**Overview of ionisation energy, minimum direct gap and electron affinity for films that contain antimony**

Below are 11 films that contain antimony with their ionisation energy, minimum direct gap and electron affinity. All values were calculated with HSE06+D3(BJ) in VASP 6.6.1. These calculations start from structures relaxed earlier with PBEsol.

\begin{tabular}{lrrrrr}
\hline
crystal & crystal structure & film & ionisation energy (eV) & minimum direct gap (eV) & electron affinity (eV) \\
\hline
In3Sb2P(010) & Imm2 & 6.7 Å & 5.17 & 1.4 & 4.276 \\
GaInSb2(100) & Pmn2\_1 & 6.7 Å & 5.27 & 1.5 & 4.176 \\
Al5Sb2P3(100) & I-4m2 & 8.1 Å & 5.36 & 1.6 & 4.083 \\
BiSbTe2S(010) & Cm & 8.4 Å & 4.98 & 1.1 & 3.997 \\
AlSb(110) & zinc blende & 8.7 Å & 5.30 & 1.9 & 3.977 \\
AlB2Sb2As(11-20) & P3m1 & 3.8 Å & 5.59 & 1.9 & 3.783 \\
AlGa2InSb4(11-20) & P3m1 & 8.8 Å & 5.22 & 1.8 & 3.696 \\
In3SbP2(100) & I-4m2 & 8.6 Å & 5.08 & 1.4 & 3.668 \\
AlGaSbP(11-20) & P3m1 & 8.2 Å & 5.44 & 1.9 & 3.594 \\
InSb(10-10) & wurtzite & 4.0 Å & 5.21 & 2.0 & 3.399 \\
Al2In3SbAs4(010) & Cm & 4.3 Å & 5.63 & 2.4 & 3.376 \\
\hline
\end{tabular}

The ionisation energy is highest for Al2In3SbAs4(010), at 5.63 eV, and lowest for BiSbTe2S(010), at 4.98 eV. Broadly, the larger the minimum direct gap, the higher the ionisation energy, though the rule is not strict. Take InSb(10-10) and Al5Sb2P3(100), which do not fit: the minimum direct gap of InSb(10-10) is larger (2.0 eV, against 1.6 eV for Al5Sb2P3(100)), whilst its ionisation energy is lower (5.21 eV, against 5.36 eV). Averaged over the 6 crystals that contain aluminium, the ionisation energy is 5.42 eV. For the others it is 5.14 eV.